## Results for crystals of space group P3m1: density and mean nearest-neighbour distance

The calculations used MACE-MPA-0+D3(BJ) as implemented in MACE. They were carried out for 10 crystals of space group P3m1. The table gives the resulting density and mean nearest-neighbour distance. Mean atomic masses come from the formulas alone. No calculation was needed for them.

| crystal | density (g/cm³) | mean atomic mass (u) | mean nearest-neighbour distance (Å) |
|---|---|---|---|
| Al3P2N | 2.6 | 26.15 | 2.129 |
| SiGe3O8 | 2.6 | 31.16 | 1.678 |
| ZrSiC2 | 4.5 | 35.83 | 2.000 |
| Al2GaIn3N6 | 5.8 | 46.02 | 1.997 |
| Zr2SeS3 | 4.3 | 59.60 | 2.583 |
| W3MoSeS7 | 7.2 | 79.24 | 2.420 |
| Y2CdSe4 | 4.4 | 86.59 | 2.656 |
| Zn3Cd2HgTe6 | 6.0 | 115.60 | 2.721 |
| BiSbTe2 | 7.3 | 146.48 | 3.047 |
| PbI2 | 6.0 | 153.67 | 3.245 |

The table shows a tendency. A larger mean nearest-neighbour distance usually comes with a higher mean atomic mass. Compare Al3P2N with Al2GaIn3N6. Al3P2N has the larger mean nearest-neighbour distance of the two, 2.129 Å against 1.997 Å. Its mean atomic mass is still lower, 26.15 u against 46.02 u. This pair is an exception. PbI2 has the largest mean nearest-neighbour distance of the table, 3.245 Å. SiGe3O8 has the smallest, 1.678 Å.